# Aluminium vacancies in crystals that contain phosphorus: maximum shift of a host atom, outward shift of the neighbours and defect formation energy

For 9 aluminium vacancies in crystals that contain phosphorus, the maximum shift of a host atom, outward shift of the neighbours and defect formation energy were calculated with PBE using VASP. The results are collected in the following table.

| crystal | crystal structure | defect | max. shift of a host atom (Å) | mean outward shift of neighbours (Å) | defect formation energy (eV) |
|---|---|---|---|---|---|
| Al8AsP7 | R3m | Al vacancy (site 4 of 8), cell of 47 atoms | 0.0 | -0.005 | 5.1 |
| AlGa2P3 | P3m1 | Al vacancy (site 1 of 2), cell of 35 atoms | 0.2 | -0.069 | 4.9 |
| AlGaInP3 | Cm | Al vacancy, cell of 35 atoms | 0.2 | -0.091 | 4.9 |
| Al4AsP3 | P-43m | Al vacancy, cell of 31 atoms | 0.2 | -0.053 | 4.8 |
| AlInAsP | Pmm2 | Al vacancy, cell of 31 atoms | 0.2 | -0.135 | 4.3 |
| Al3As2P | Imm2 | Al vacancy (next to 3 As and 1 P), cell of 29 atoms | 0.2 | -0.131 | 4.2 |
| Al4PN3 | Pm | Al vacancy (site 1 of 4), +1.5% biaxial strain in the (001) plane, cell of 31 atoms | 0.6 | 0.243 | 3.0 |
| Al6PN5 | Cm | Al vacancy (site 2 of 6), cell of 35 atoms | 0.6 | 0.203 | 1.9 |
| Al2Ga2Sb2AsP | Pm | Al vacancy (next to 1 As and 3 Sb), cell of 31 atoms | 0.5 | -0.381 | 1.7 |

The outward shift of the neighbours ranges from -0.381 Å for the Al vacancy in Al2Ga2Sb2AsP to 0.243 Å for the Al vacancy in Al4PN3. No clear relation between the maximum shift of a host atom and the outward shift of the neighbours is apparent in this table. Of the crystals in the table, 5 contain arsenic. Their mean outward shift of the neighbours is -0.141 Å, while that of the other crystals is 0.072 Å. The energies listed are those of neutral defects, referenced to atoms exchanged with the pure elements.